Crystals that contain aluminium and their calculated onset of strong absorption, reflectance at 589 nm and refractive index at 193 nm

For 9 crystals that contain aluminium, the table gives the onset of strong absorption, reflectance at 589 nm and refractive index at 193 nm as obtained from r2SCAN (shifted to the r2SCAN0 gap) calculations carried out with VASP.

```
crystal     structure  onset of absorption above 10 per μm (eV)  reflectance at 589 nm (%)  refractive index at 193 nm
AlGaAu2Se4        I-4                                     2.855                         26                       2.300
Al3GaC3            Pm                                     4.930                         20                       3.927
AlGaAg2Se4        I-4                                     3.901                         18                       2.781
AlGaCu2Se4        I-4                                     3.634                         20                       2.559
AlAgSe2         I-42d                                     4.521                         16                       2.687
Li2AlGaSe4        I-4                                     4.962                         14                       2.982
AlGa7C6            Pm                                     4.030                         24                       3.162
Al4C3            R-3m                                     5.097                         19                       3.937
Al3Ga5C6           Pm                                     4.371                         22                       3.409
```

On the whole, the onset of strong absorption is higher where the refractive index at 193 nm is higher. AlGa7C6 and AlAgSe2 show that the rule can fail. The refractive index at 193 nm is higher for AlGa7C6 (3.162) than for AlAgSe2 (2.687), whereas the onset of strong absorption is lower for AlGa7C6 (4.030 eV) than for AlAgSe2 (4.521 eV). Another case of this kind is Al3Ga5C6 compared with Li2AlGaSe4. Although the refractive index at 193 nm of Al3Ga5C6 (3.409) is higher than that of Li2AlGaSe4 (2.982), the onset of strong absorption of Al3Ga5C6 (4.371 eV) is lower than that of Li2AlGaSe4 (4.962 eV). Down one group of the periodic table, the onset of strong absorption changes direction along the way: AlGaCu2Se4 3.634 eV, AlGaAg2Se4 3.901 eV, AlGaAu2Se4 2.855 eV.